**Calculated band gaps for crystals of three elements**

GPAW was used with revPBE to calculate band gaps. The calculations cover 15 crystals of three elements. The table below gives the results. The crystal structures were relaxed beforehand with r2SCAN. The chemical formula alone gives the mean atomic mass. It is listed for reference, not as a calculated result.

\begin{tabular}{lrr}
\hline
crystal & band gap (eV) & mean atomic mass (u) \\
\hline
AuHg2Bi (F-43m) & 0.000 & 202 \\
SnPb3Te4 (P4/mmm) & 0.486 & 156 \\
Cd5Hg3Te8 (Pm) & 0.173 & 137 \\
Al2GaBi3 (Imm2) & 0.000 & 125 \\
Pt2NCl (P-4m2) & 0.000 & 110 \\
Nb3Al2Mo3 (Pmm2) & 0.000 & 78 \\
Ge4Se3S (Pmmm) & 0.000 & 70 \\
TaCuN2 (R-3m) & 0.547 & 68 \\
Pb2SO5 (C2/m) & 3.216 & 66 \\
Hf3NbO8 (P-4m2) & 0.000 & 63 \\
HfTi3O8 (C2/m) & 2.013 & 38 \\
AlCuO2 (R-3m) & 1.947 & 31 \\
TiSiO4 (Pmma) & 3.399 & 23 \\
CaCO3 (R-3c) & 5.192 & 20 \\
B3P2N (Imm2) & 0.733 & 18 \\
\hline
\end{tabular}

In this table, a higher mean atomic mass tends to go with a smaller band gap. The tendency has exceptions. SnPb3Te4 and Ge4Se3S are an example of an exception. Although the mean atomic mass of SnPb3Te4 is higher, at 156 u against 70 u, its band gap is larger, at 0.486 eV against 0.000 eV. The comparison of Cd5Hg3Te8 with Hf3NbO8 gives another exception. Cd5Hg3Te8 reaches the higher mean atomic mass of the two, with 137 u for Cd5Hg3Te8 and 63 u for Hf3NbO8. For band gap, the value of Cd5Hg3Te8 is larger, with 0.173 eV for Cd5Hg3Te8 and 0.000 eV for Hf3NbO8.